This table holds calculated values for 8 crystals of four elements. It gives their minimum direct gap and volume per atom. PBEsol in GPAW was used. Mean atomic mass is fixed by the formula. It is not an output of the calculations.

| crystal | structure | minimum direct gap (eV) | volume per atom (Å³) | mean atomic mass (u) |
|---|---|---|---|---|
| Rb2KGaF6 | Fm-3m | 6.0 | 17.1 | 39.37 |
| B2AsPO8 | I-4 | 4.9 | 11.1 | 21.29 |
| KHf2BiO6 | Amm2 | 3.9 | 14.1 | 70.11 |
| YSc2In3N6 | C2/m | 2.1 | 12.3 | 50.61 |
| BaSr2Ti3O9 | P-3m1 | 2.1 | 12.1 | 40.01 |
| CaZnSeS | P3m1 | 1.8 | 26.0 | 54.12 |
| ZnCu2SiTe4 | I-4 | 0.5 | 25.9 | 91.37 |
| FePdAs2Se2 | P2_1 | 0.5 | 16.7 | 78.34 |

The minimum direct gap and the mean atomic mass tend to move in opposite directions. A larger minimum direct gap mostly goes with a lower mean atomic mass. KHf2BiO6 is an exception. Its minimum direct gap is larger than that of YSc2In3N6 (3.9 eV against 2.1 eV). But its mean atomic mass is higher: 70.11 u against 50.61 u.